# Computed heat capacity at 300 K and density across crystals of space group Pm-3m that contain antimony

The table below lists the heat capacity at 300 K and density of 14 crystals of space group Pm-3m that contain antimony, calculated with PBEsol in VASP 6.6.1.

```
crystal,isobaric heat capacity at 300 K (J/(K·mol of atoms)),density (g/cm³)
Ca3SbN,23.03,3.817
Sc4SbP3,22.97,4.136
Sr3SbN,23.92,4.867
Y4SbP3,23.56,4.988
Sc4Sb3P,24.02,5.198
La4SbP3,24.16,5.612
YSc3Sb4,24.19,5.753
Y3ScSb4,24.38,5.984
La4Sb3P,24.69,6.189
Sc4BiSb3,24.12,6.276
La4Sb3As,24.69,6.391
La4BiSb3,24.74,6.909
Sc4Bi3Sb,24.30,7.470
La4Bi3Sb,24.83,7.782
```

Crystals with a higher density mostly have a higher heat capacity at 300 K as well, though not in every case. Against the tendency, Sc4Bi3Sb shows a higher density than La4Sb3P (7.470 g/cm³ vs. 6.189 g/cm³), while its heat capacity at 300 K is lower (24.30 J/(K·mol of atoms) vs. 24.69 J/(K·mol of atoms)). Along the series Sc4SbP3 4.136 g/cm³, Y4SbP3 4.988 g/cm³, La4SbP3 5.612 g/cm³, one element moves down its group and the density rises at each step.